# Crystals of three elements and their band gaps

For this table we took 15 crystals of three elements and ran PW91 calculations in ABINIT 10.8.3 to get their band gaps. The structures we used had already been relaxed with PBE, a different method from the one used here. We did not compute the mean atomic mass. We just read it off the chemical formula.

| crystal | structure | band gap (eV) | mean atomic mass (u) |
|---|---|---|---|
| ScBN2 | Cm | 0.7 | 20.9 |
| Zn3CdO4 | R3m | 0.2 | 46.6 |
| ZnTl2Cl4 | P2_1 | 4.0 | 88.0 |
| YAlO3 | P6_3/mmc | 3.6 | 32.8 |
| TaInO4 | Cmmm | 2.5 | 60.0 |
| ZrPtSi | Pnma | 0.0 | 104.8 |
| RbLuSe2 | R-3m | 2.0 | 104.6 |
| SiGeC14 | Imm2 | 1.6 | 16.8 |
| VInO4 | Cmmm | 0.6 | 38.3 |
| Sr2BrN | R-3m | 1.8 | 67.3 |
| TaNbS5 | Imma | 0.0 | 62.0 |
| Zr2Al3C4 | P6_3/mmc | 0.0 | 34.6 |
| SrZrO3 | P4mm | 3.4 | 45.4 |
| InI3O9 | P6_3 | 3.3 | 49.2 |
| Ga3InO6 | Cm | 1.7 | 42.0 |

We looked for a link between mean atomic mass and band gap and, for these crystals, did not find a clear one. The mean atomic mass alone did not settle the band gap. ZrPtSi at 104.8 u and RbLuSe2 at 104.6 u were close in mean atomic mass, yet their band gaps were 0.0 eV and 2.0 eV.